**Crystals of space group P-4m2 and their calculated maximum zone-centre phonon frequency without LO shift and volume per atom**

Calculations with PBE in SIESTA yielded the maximum zone-centre phonon frequency without LO shift and volume per atom of 7 crystals of space group P-4m2, which are listed below.

| crystal | max. phonon at Γ, no LO shift (cm⁻¹) | volume per atom (Å³) |
|---|---|---|
| Hg2SeS | 226.76 | 28.96 |
| In2AsP | 301.56 | 28.32 |
| MgZnSe2 | 307.19 | 25.91 |
| GeSn3 | 205.51 | 33.88 |
| HfSnO4 | 657.57 | 11.83 |
| NbAlO4 | 724.90 | 10.10 |
| LaTaO4 | 632.89 | 12.76 |

Among the crystals considered, GeSn3 has the largest volume per atom (33.88 Å³) and NbAlO4 the smallest (10.10 Å³). Sorting the crystals by volume per atom gives precisely the reverse of the sequence obtained by sorting them by maximum zone-centre phonon frequency without LO shift. For the 3 crystals that contain oxygen, the mean volume per atom amounts to 11.56 Å³. The remaining crystals average 29.27 Å³.